Computed formation energy and refractive index for crystals that contain magnesium

The formation energy and refractive index shown here for 11 crystals that contain magnesium come from PBEsol calculations run in VASP 6.6.1.

```
crystal      structure  formation energy (eV/atom)  long-wavelength refractive index
MgSiN2           I-42d                       -1.29                              2.12
MgCdSeS             Cm                       -0.95                              2.35
MgZnW2O8            P2                       -2.26                              2.22
Mg6TeSe3S2        P3m1                       -1.19                              2.18
Mg2TeS          Pmn2_1                       -1.08                              2.27
MgS          rock salt                       -1.49                              2.34
RbMgHBr2          Pmmm                       -1.24                              1.85
LiMgBO3           C2/c                       -2.51                              1.70
Mg3ZnCd2Te6         Cm                       -0.60                              2.67
LiMgAlF6          P312                       -3.45                              1.43
MgTaVO6           Amm2                       -2.59                              1.83
```

At -0.60 eV/atom, the formation energy of Mg3ZnCd2Te6 is the highest formation energy here. The lowest formation energy is that of LiMgAlF6, at -3.45 eV/atom. There is a general tendency here: the refractive index is mostly higher where the formation energy is higher. Not every pair fits. The formation energy of Mg6TeSe3S2 is higher than that of MgS (-1.19 eV/atom against -1.49 eV/atom), and still the refractive index of Mg6TeSe3S2 is lower (2.18 against 2.34). For the 3 crystals that contain oxygen, the mean formation energy comes to -2.45 eV/atom. The remaining crystals average -1.41 eV/atom.